**Sodium-doped crystals: maximum atomic spin moment, distance to the site's neighbours, maximum gap near the Fermi level and change in volume per atom**

We report the maximum atomic spin moment, distance to the site's neighbours, maximum gap near the Fermi level and change in volume per atom of 7 sodium-doped crystals. The values were obtained from PBEsol calculations in the unnamed plane-wave code.

```
crystal,crystal structure,defect,max. spin moment of an atom (μB),mean distance to neighbours (Å),max. gap near the Fermi level (eV),change in volume (%)
BaTiO3,R3m,"Na-doped, cell of 45 atoms",0.041,2.82,2.260,-0.96
Mg2AlAgS4,I-42m,"Na-doped, cell of 40 atoms",0.058,2.64,2.241,1.04
CaO2,C2/c,"Na-doped, cell of 54 atoms",0.062,2.45,3.029,0.17
InGaZnO4,R3m,"Na-doped, cell of 49 atoms",0.146,2.37,1.471,0.17
AlN,wurtzite,"Na-doped, cell of 48 atoms",0.332,2.20,3.431,1.88
SiO2,P3_221,"Na-doped, cell of 27 atoms",0.379,2.26,2.461,6.90
HfO2,P2_1/c,"Na-doped, cell of 24 atoms",0.629,2.33,3.929,2.51
```

Across the table, the change in volume per atom spans from -0.96 % for Na-doped BaTiO3 up to 6.90 % for Na-doped SiO2. Crystals with a larger maximum atomic spin moment tend to have a larger change in volume per atom as well. Na-doped InGaZnO4 and Na-doped Mg2AlAgS4 run against this tendency. Na-doped InGaZnO4 has the larger maximum atomic spin moment of the two (0.146 μB against 0.058 μB), yet its change in volume per atom is smaller (0.17 % against 1.04 %).